Calculations with PBEsol+U in ABINIT 10.8.3 supply the net spin moments per atom of 13 crystals of two elements, which the following table sets side by side. We take the structures as relaxed with PBEsol and do not relax them again. The mean atomic mass does not come from the calculations. It follows directly from the chemical formula.

```
crystal  structure  net moment per atom (μB)  mean atomic mass (u)
EuS      rock salt                       3.5                    92
VO2       P4_2/mnm                       0.3                    28
EuO      rock salt                       3.5                    84
GdAg     CsCl type                       3.8                   133
GdN      rock salt                       3.5                    86
GdCd     CsCl type                       3.9                   135
EuB6         Pm-3m                       1.0                    31
EuTe     rock salt                       3.5                   140
VO2           Pnma                       0.3                    28
EuSe     rock salt                       3.5                   115
V2O3          R-3c                       0.8                    30
VO       rock salt                       0.0                    33
Gd2O3        P-3m1                       2.8                    72
```

Crystals with a higher mean atomic mass mostly have a larger net spin moment per atom as well. Compare EuTe with GdAg. The mean atomic mass is higher for EuTe, 140 u against 133 u, and still the net spin moment per atom of EuTe is smaller: 3.5 μB against 3.8 μB. Another exception involves VO and V2O3. The mean atomic mass of VO is higher, at 33 u compared with 30 u, but its net spin moment per atom is smaller: 0.0 μB versus 0.8 μB. The mean net spin moment per atom reaches 0.3 μB in the 4 crystals that contain vanadium and 3.2 μB in the remaining crystals. Between VO, at 0.0 μB, and GdCd, at 3.9 μB, lie the net spin moments per atom of all the other crystals.